The table below lists the distance to the site's neighbours and change in volume per atom of 9 point defects in crystals that contain strontium, all calculated with PBEsol in VASP.

```
crystal     crystal structure                      defect  mean distance to neighbours (Å)  change in volume (%)
Sr2HfRuO6                I4/m                    16.7% Cl                           2.6275                17.163
SrHfO3                 I4/mcm   F-doped, cell of 30 atoms                           2.1997                 0.843
Sr                        fcc  Ca-doped, cell of 27 atoms                           4.1383                −1.210
BaSrTiSnO6              F-43m  Mg-doped, cell of 40 atoms                           2.7693                 0.111
SrInCdSb2                P3m1                    8.33% Sn                           2.9110                −0.319
SrLaCuO4                 I4mm                     12.5% N                           2.1562                 0.022
SrCu4As2                 R-3m  Lu-doped, cell of 28 atoms                           3.1827                −3.020
SrB6                    Pm-3m  La-doped, cell of 56 atoms                           3.0593                −0.517
BaSrZrHfO6             P4/mmm  La-doped, cell of 40 atoms                           2.2556                 3.656
```

There is an inverse tendency here: a larger change in volume per atom usually comes with a smaller distance to the site's neighbours. The tendency does not always hold. For Sr2HfRuO6 with 16.7% Cl the change in volume per atom is 17.163 %, for SrLaCuO4 with 12.5% N it is 0.022 %. The distance to the site's neighbours of Sr2HfRuO6 with 16.7% Cl is 2.6275 Å, which is larger than the 2.1562 Å of SrLaCuO4 with 12.5% N. No crystal in the table exceeds Ca-doped Sr in distance to the site's neighbours, which reaches 4.1383 Å there, and none falls below SrLaCuO4 with 12.5% N, at 2.1562 Å.